# Computed outward shift of the neighbours and defect formation energy across point defects in crystals that contain silicon

This table covers 7 point defects in crystals that contain silicon. It shows outward shift of the neighbours and defect formation energy. Each value is a PBEsol result from GPAW.

```
crystal   crystal structure                                                                          defect  mean outward shift of neighbours (Å)  defect formation energy (eV)
Si5C3                 P-43m                               C-on-Si antisite (next to 4 Si), cell of 32 atoms                                -0.256                        -3.192
SiGe                 Cmc2_1  Ge-on-Si antisite, +2.4% biaxial strain in the (10-10) plane, cell of 32 atoms                                 0.041                         0.018
MoSiC2               P6_3mc                             C vacancy (next to 1 Mo and 3 Si), cell of 31 atoms                                -0.175                         1.375
ZrTi3Si8               C222                                      Si vacancy (site 1 of 3), cell of 23 atoms                                -0.018                         2.854
Mo2SiGe3             Pmc2_1                                                    Si vacancy, cell of 23 atoms                                -0.049                         3.120
WSiC2                  P3m1                               Si-on-C antisite (next to 4 Si), cell of 32 atoms                                 0.313                         3.193
Si4SnC5                 R3m                                C-on-Si antisite (site 3 of 4), cell of 40 atoms                                -0.196                         4.427
```

The largest outward shift of the neighbours belongs to the Si-on-C antisite in WSiC2 (0.313 Å). The smallest outward shift of the neighbours belongs to the C-on-Si antisite in Si5C3 (-0.256 Å). Compare outward shift of the neighbours with defect formation energy. No clear pattern emerges in this table. The defects are neutral. Their energies are for atoms exchanged with the pure elements.